Crystals of space group I-4: lattice parameter a and Debye temperature

This section reports calculated lattice parameter a and Debye temperature for 15 crystals of space group I-4. All values come from r2SCAN calculations carried out in GPAW 26.7.0.

```
crystal      a (Å)  elastic Debye temperature (K)
GaAuHg2Te4    6.41                         155.51
ZnAlCdAgS4    5.70                         281.35
InTlAg2S4     5.92                         178.60
Be2SiGeAs4    5.37                         450.32
GaCuHg2Te4    6.33                         176.95
GaAgHg2Te4    6.41                         156.48
Be2SiGeP4     5.16                         633.76
Ga4SiGeSe2    5.71                         320.72
In2CdTe4      6.34                         160.69
Zn2GeSnAs4    5.76                         311.56
AlCdCuHgSe4   5.90                         214.77
GeSnS4        5.80                         208.19
NaGa2AgSe4    6.28                         184.37
ZnBeGaCuS4    5.24                         424.95
Mg2SiGeP4     5.75                         442.25
```

Taken as a whole, the table suggests that a smaller lattice parameter a usually accompanies a higher Debye temperature. One departure from the trend involves Mg2SiGeP4 and ZnAlCdAgS4. The Debye temperature is 442.25 K for Mg2SiGeP4 and 281.35 K for ZnAlCdAgS4, whereas the lattice parameter a is 5.75 Å and 5.70 Å respectively, so the lattice parameter a of Mg2SiGeP4 is larger despite its higher Debye temperature. Of the crystals listed, Be2SiGeP4 has the highest Debye temperature, at 633.76 K, and GaAuHg2Te4 the lowest Debye temperature, at 155.51 K. In the series GaCuHg2Te4 176.95 K, GaAgHg2Te4 156.48 K, GaAuHg2Te4 155.51 K, where one element is swapped for the next one down its group, every step brings a drop in the Debye temperature. Among the crystals that contain beryllium, 3 in all, the mean Debye temperature comes to 503.01 K, whereas the other entries give a mean of 232.62 K.